**Gap between filled and empty levels, outward shift of the neighbours and maximum shift of a host atom calculated for point defects in crystals that contain chlorine**

What follows is a table of 19 point defects in crystals that contain chlorine. The gap between filled and empty levels, outward shift of the neighbours and maximum shift of a host atom given for each were calculated in GPAW with PBE.

| crystal | crystal structure | defect | gap between filled and empty levels (eV) | mean outward shift of neighbours (Å) | max. shift of a host atom (Å) |
|---|---|---|---|---|---|
| Bi4BrCl3O4 | Amm2 | Bi vacancy (site 2 of 3), cell of 23 atoms | 0.000 | 0.2 | 0.33 |
| Li5CuCl6 | P3m1 | Li vacancy (site 3 of 5), cell of 35 atoms | 0.000 | 0.2 | 0.88 |
| CaClF | – | Ca vacancy (next to 6 Cl), sheet, cell of 35 atoms | 0.000 | 0.2 | 0.71 |
| Rb2CaSnCl6 | R3 | Rb vacancy (site 1 of 2), cell of 29 atoms | 0.226 | 0.1 | 0.27 |
| NaAgCl2 | P2/m | Ag vacancy (site 2 of 2), cell of 23 atoms | 0.000 | 0.1 | 0.35 |
| ZnSiCl6 | R-3 | Si-on-Zn antisite, cell of 32 atoms | 1.655 | 0.1 | 0.07 |
| CdSnCl6 | – | Cl-on-Sn antisite, sheet, cell of 32 atoms | 0.137 | 0.0 | 0.26 |
| K2NaCl3 | P-3m1 | Cl vacancy (next to 3 K and 3 Na), cell of 23 atoms | 0.000 | 0.0 | 0.06 |
| NaLiBrCl | R3m | Br vacancy, cell of 27 atoms | 0.246 | 0.0 | 0.15 |
| LiCl | rock salt | Cl vacancy, cell of 53 atoms | 0.826 | 0.0 | 0.02 |
| Cs3RbCl4 | Cmmm | Rb-on-Cs antisite (site 2 of 2), cell of 32 atoms | 4.915 | −0.1 | 0.05 |
| Na3BrCl2 | P-6m2 | Cl-on-Br antisite, cell of 24 atoms | 4.015 | −0.1 | 0.06 |
| BaCl2 | Pnma | Cl vacancy (12-fold site), cell of 23 atoms | 0.536 | −0.1 | 0.16 |
| Li4BrCl3 | R-3m | Cl-on-Br antisite, cell of 32 atoms | 5.240 | −0.1 | 0.07 |
| Li2BrCl | R-3m | Cl-on-Br antisite, cell of 28 atoms | 5.102 | −0.1 | 0.11 |
| CsK3Cl4 | Pm-3m | K-on-Cs antisite, cell of 32 atoms | 4.630 | −0.1 | 0.14 |
| Li5PCl2 | P2/m | Li vacancy (site 3 of 5), cell of 31 atoms | 0.000 | −0.1 | 1.23 |
| CsKTeCl6 | F-43m | Cl vacancy, cell of 35 atoms | 0.594 | −0.3 | 0.50 |
| AgCl | Immm | Cl vacancy, +3% biaxial strain in the (110) plane, cell of 31 atoms | 0.000 | −0.7 | 0.77 |

The largest maximum shift of a host atom in the table belongs to the Li vacancy in Li5PCl2 (1.23 Å), the smallest to the Cl vacancy in LiCl (0.02 Å). The gap between filled and empty levels tends to run against the maximum shift of a host atom. Crystals whose maximum shift of a host atom is larger mostly show a smaller gap between filled and empty levels, though not in every case. The Cl vacancy in CsKTeCl6 is an exception: its maximum shift of a host atom is larger than that of the Cl vacancy in K2NaCl3 (0.50 Å against 0.06 Å), yet its gap between filled and empty levels is larger, 0.594 eV against 0.000 eV.